## Summary of electron affinity and band gap for films with (11-20) faces that contain sulfur

For 13 films with (11-20) faces that contain sulfur we calculated the electron affinity and band gap with LDA in SIESTA. The values are set out in the following table. The geometries used here are those obtained from an earlier relaxation with PBEsol.

```
crystal             crystal structure    film  electron affinity (eV)  band gap (eV)
Zn4TeSe2S(11-20)                 P3m1   4.0 Å                   3.009           3.21
GaCuS2(11-20)                    P3m1   3.7 Å                   3.569           2.25
LiGaS2(11-20)                    P3m1  11.4 Å                   4.404           1.52
Zn3BeSeS3(11-20)                  R3m   9.4 Å                   3.490           2.52
Mg2TeS(11-20)                    P3m1   8.6 Å                   3.295           2.57
GeSnSeS(11-20)                    R3m   8.0 Å                   4.105           0.77
Sn5Se4S(11-20)                   R-3m   8.4 Å                   4.038           0.69
InAgSeS(11-20)                    R3m   3.8 Å                   3.569           2.67
Zn2Cd3Se2S3(11-20)                R3m   4.1 Å                   3.782           2.41
LiNbS3(11-20)                     R-3   6.1 Å                   5.665           0.85
InTlS2(11-20)                P6_3/mmc   3.8 Å                   3.960           1.89
PtTeS(11-20)                     P3m1   3.8 Å                   4.100           0.72
Zn2TeS(11-20)                     R3m   8.1 Å                   3.625           2.06
```

Broadly, electron affinity and band gap move in opposite directions: where the electron affinity is larger, the band gap is usually smaller. This does not hold for every pair. LiGaS2(11-20) has the larger electron affinity (4.404 eV against 4.038 eV for Sn5Se4S(11-20)), yet its band gap is larger: 1.52 eV against 0.69 eV. The comparison of LiNbS3(11-20) with PtTeS(11-20) also runs counter to the pattern. The electron affinity is larger for LiNbS3(11-20) (5.665 eV against 4.100 eV), whereas the band gap of LiNbS3(11-20) is larger (0.85 eV against 0.72 eV). The 4 crystals that contain zinc have a mean electron affinity of 3.477 eV, against 4.078 eV for the remainder.